Using rev-vdW-DF2 as implemented in VASP 6.6.1, we obtain the change in volume per atom and distance to the site's neighbours of 11 point defects in crystals that contain carbon, shown in the table.

```
crystal	crystal structure	defect	change in volume (%)	mean distance to neighbours (Å)
GeSnPbC	R3m	25% Ga	-0.47	2.641
Si3Ge5Sn3C	P3m1	6.67% Al	0.36	2.501
GeSn3C2	P3m1	25% B	1.55	2.272
TiNb2C3	P-3m1	16.7% N	-0.73	2.232
GeSn6C5	P3m1	20% N	1.66	2.219
Tl2HgC2	P-3m1	25% Au	-0.78	2.192
NbV2C3	P-3m1	25% W	2.71	2.168
SiC	P-6m2	In-doped, cell of 36 atoms	2.34	2.083
PtSiSnC	R3m	12.5% As	-2.05	1.963
GeSiC2	P-6m2	Al-doped, cell of 36 atoms	-0.69	1.905
C	R-3m	1.56% N, −0.75% biaxial strain in the (0001) plane	-0.24	1.400
```

Of all crystals listed, NbV2C3 with 25% W shows the largest change in volume per atom, at 2.71 %, while PtSiSnC with 12.5% As shows the smallest, at -2.05 %. Knowing the distance to the site's neighbours of a crystal here says little about its change in volume per atom. Close agreement in distance to the site's neighbours, 2.272 Å for GeSn3C2 with 25% B and 2.232 Å for TiNb2C3 with 16.7% N, comes with a clear difference in change in volume per atom, 1.55 % and -0.73 %.